Using PBE as implemented in VASP, the electronic permittivity, mean nearest-neighbour distance and birefringence were calculated for 7 crystals of space group P6_3. The results are shown below.

\begin{tabular}{lrrr}
\hline
crystal & electronic relative permittivity & mean nearest-neighbour distance (Å) & birefringence, extraordinary less ordinary index \\
\hline
AgIO3 & 4.4 & 1.970 & -0.2508 \\
RbAlGeO4 & 2.7 & 1.950 & -0.0117 \\
CsLiSO4 & 2.4 & 1.802 & -0.0033 \\
RbLiSO4 & 2.3 & 1.776 & 0.0003 \\
NaLiSO4 & 2.2 & 1.685 & 0.0010 \\
KLiSO4 & 2.2 & 1.754 & 0.0013 \\
LiAgSO4 & 2.8 & 1.704 & 0.0220 \\
\hline
\end{tabular}

On the whole, the birefringence decreases as the mean nearest-neighbour distance increases. A case that runs against it is KLiSO4, whose mean nearest-neighbour distance of 1.754 Å exceeds the 1.685 Å of NaLiSO4, while its birefringence of 0.0013 is higher than the value for NaLiSO4, 0.0010. Looking down the mean nearest-neighbour distance column, the largest value belongs to AgIO3 (1.970 Å) and the smallest to NaLiSO4 (1.685 Å). Going down the group, the mean nearest-neighbour distance rises at each step: NaLiSO4 1.685 Å, KLiSO4 1.754 Å, RbLiSO4 1.776 Å, CsLiSO4 1.802 Å.